The table below lists the volume per atom and formation energy of 7 crystals that contain zirconium, calculated with PET-MAD-S 1.6 in UPET 0.3.1.

| crystal | structure | volume per atom (Å³) | formation energy (eV/atom) |
|---|---|---|---|
| ZrTi | Pmmn | 20.69 | 0.08 |
| Zr2SnPbH6 | Amm2 | 12.66 | -0.19 |
| CaZrSi2Ge2 | Imm2 | 19.99 | -0.33 |
| ZrHf3In4N8 | I4mm | 12.31 | -0.87 |
| Zr4HfTa2N7 | C2/m | 11.65 | -1.68 |
| Zr3HfCN3 | Amm2 | 12.25 | -1.79 |
| Zr4HfN5 | Immm | 12.06 | -1.97 |

Zr4HfTa2N7 shows the smallest volume per atom (11.65 Å³), and ZrTi the largest (20.69 Å³). The volume per atom and the formation energy broadly rise together. Crystals with a larger volume per atom mostly also have a higher formation energy. Compare CaZrSi2Ge2 with Zr2SnPbH6. The volume per atom is 19.99 Å³ for CaZrSi2Ge2 and 12.66 Å³ for Zr2SnPbH6, so it is larger for CaZrSi2Ge2, yet the formation energy of CaZrSi2Ge2, -0.33 eV/atom, is lower than the -0.19 eV/atom of Zr2SnPbH6. The 4 crystals that contain nitrogen have a mean volume per atom of 12.07 Å³, against 17.78 Å³ for the others.